### Crystals of three elements and their computed mean nearest-neighbour distance, maximum atomic spin moment and degree of spin polarisation near the Fermi level

We calculated mean nearest-neighbour distance, maximum atomic spin moment and degree of spin polarisation near the Fermi level for 6 crystals of three elements. The method was PBE, and the program was Quantum ESPRESSO 7.5.

```
crystal	mean nearest-neighbour distance (Å)	max. spin moment of an atom (μB)	degree of spin polarisation (%)
LiFeH4 (Cmmm)	1.64	1.4	86
MgCuO2 (Cm)	1.97	0.6	78
FeNi3B2 (Fmm2)	2.13	1.9	31
Fe2Co3Ni3 (R-3m)	2.41	2.7	79
AlCoCu (P3m1)	2.50	1.2	54
SrFe2Bi2 (I4/mmm)	2.89	2.7	11
```

The mean nearest-neighbour distance ranges from 1.64 Å for LiFeH4 to 2.89 Å for SrFe2Bi2. Sorting by the mean nearest-neighbour distance roughly sorts the crystals by the degree of spin polarisation near the Fermi level in reverse. Fe2Co3Ni3 and MgCuO2 go against the tendency. The mean nearest-neighbour distance is larger for Fe2Co3Ni3, at 2.41 Å against 1.97 Å. Its degree of spin polarisation near the Fermi level is still higher, at 79 % against 78 %.